## Crystals with the bcc structure: Poisson's ratio and Fermi velocity

The 9 crystals with the bcc structure in the table are listed with their Poisson's ratio and Fermi velocity. These were obtained from calculations with PBE in Quantum ESPRESSO.

\begin{tabular}{lrr}
\hline
crystal & Poisson's ratio & mean Fermi velocity (×10⁵ m/s) \\
\hline
Mo & 0.302 & 7.8 \\
Sr & 0.273 & 2.8 \\
Cr & 0.293 & 5.2 \\
Ta & 0.349 & 5.9 \\
Nb & 0.426 & 5.5 \\
Fe & 0.309 & 3.9 \\
V & 0.410 & 3.9 \\
Li & 0.358 & 8.4 \\
W & 0.290 & 8.0 \\
\hline
\end{tabular}

No clear connection between the Poisson's ratio and the Fermi velocity can be seen here. With Poisson's ratio values of 0.293 and 0.290, Cr and W are nearly alike in this respect, yet their Fermi velocity is 5.2 ×10⁵ m/s and 8.0 ×10⁵ m/s, respectively.